For 8 crystals that contain samarium, the maximum atomic spin moments given below were obtained from r2SCAN calculations carried out in VASP 6.6.1. All values refer to crystal structures that had been relaxed with PBEsol in an earlier step. The mean atomic mass is not a result of the calculations but follows directly from the chemical formula.

| crystal | structure | mean atomic mass (u) | max. spin moment of an atom (μB) |
|---|---|---|---|
| SmCd | CsCl type | 131.4 | 5.401 |
| SmScIr4 | F-43m | 160.7 | 5.289 |
| SmMn2AlAs | I4mm | 72.4 | 5.228 |
| SmScCo4 | F-43m | 71.8 | 5.091 |
| LaSmCl6 | P-6 | 62.7 | 4.942 |
| Sm2TeO2 | I4/mmm | 92.1 | 4.942 |
| SmClO | P4/nmm | 67.3 | 4.865 |
| SmAsO4 | I4_1/a | 48.2 | 4.843 |

With 5.401 μB, SmCd has the largest maximum atomic spin moment of all entries, whereas the maximum atomic spin moment of SmAsO4, 4.843 μB, is the smallest. Mean atomic mass and maximum atomic spin moment are positively correlated in this set: crystals whose mean atomic mass is higher mostly have a larger maximum atomic spin moment. One exception concerns Sm2TeO2 and SmScCo4. The mean atomic mass is higher for Sm2TeO2 (92.1 u) than for SmScCo4 (71.8 u), whereas the maximum atomic spin moment is smaller for Sm2TeO2 (4.942 μB) than for SmScCo4 (5.091 μB). For the crystals that contain oxygen, 3 in number, the maximum atomic spin moment averages 4.883 μB. The others average 5.190 μB.